For 7 crystals that contain gallium, the maximum zone-centre phonon frequency without LO shift and basal-plane Drude plasma energy were calculated with PBEsol, using VASP, and the results are collected in the following table.

| crystal | structure | max. phonon at Γ, no LO shift (cm⁻¹) | basal-plane Drude plasma energy (eV) |
|---|---|---|---|
| SrGa2Au3 | P6/mmm | 196.84 | 4.4 |
| YGa2 | P6/mmm | 274.54 | 5.2 |
| Ga3Ni2 | P-3m1 | 272.52 | 5.9 |
| GaAuPdSb | P3m1 | 189.14 | 6.5 |
| GaInTe2 | R-3m | 138.33 | 6.7 |
| GaAg | WC type | 187.64 | 7.6 |
| Ga3Ag2 | P-3m1 | 171.66 | 7.7 |

At the extremes of the table are Ga3Ag2, whose basal-plane Drude plasma energy of 7.7 eV is the highest basal-plane Drude plasma energy listed, and SrGa2Au3, whose basal-plane Drude plasma energy of 4.4 eV is the lowest basal-plane Drude plasma energy. In general, the basal-plane Drude plasma energy decreases as the maximum zone-centre phonon frequency without LO shift increases, although the correspondence is not strict. One departure concerns YGa2 and SrGa2Au3. With a maximum zone-centre phonon frequency without LO shift of 274.54 cm⁻¹, YGa2 exceeds SrGa2Au3 (196.84 cm⁻¹), while its basal-plane Drude plasma energy, at 5.2 eV, is higher than that of SrGa2Au3, at 4.4 eV.